The table covers 8 point defects in crystals that contain oxygen. For each one it lists the change in volume per atom and distance to the site's neighbours, as calculated in the unnamed code with r2SCAN+rVV10.

```
crystal  crystal structure                      defect  change in volume (%)  mean distance to neighbours (Å)
Ba2ZrO4             I4/mmm  As-doped, cell of 35 atoms                  5.63                            2.569
Ti2O             CdI2 type   F-doped, cell of 27 atoms                  0.82                            2.218
AlWO4                 C2/m                      25% Co                  1.76                            1.996
BaBiO3                C2/m                    12.5% As                 -2.67                            1.893
CaV2O6                C2/m   S-doped, cell of 54 atoms                  3.67                            2.062
PbTiO3                P4mm  Ag-doped, cell of 40 atoms                  1.75                            2.051
CaCO3                 R-3c  Cl-doped, cell of 40 atoms                  4.11                            2.398
Ga2CO                  R3m   F-doped, cell of 28 atoms                  2.22                            2.251
```

The largest change in volume per atom in the table belongs to As-doped Ba2ZrO4, at 5.63 %, and the smallest to BaBiO3 with 12.5% As, at -2.67 %. A larger distance to the site's neighbours usually goes with a larger change in volume per atom in this table. This is a tendency, and it has exceptions. The tendency does not hold everywhere. Take F-doped Ti2O and AlWO4 with 25% Co: F-doped Ti2O has the larger distance to the site's neighbours, 2.218 Å against 1.996 Å, but its change in volume per atom of 0.82 % is smaller than the 1.76 % of AlWO4 with 25% Co.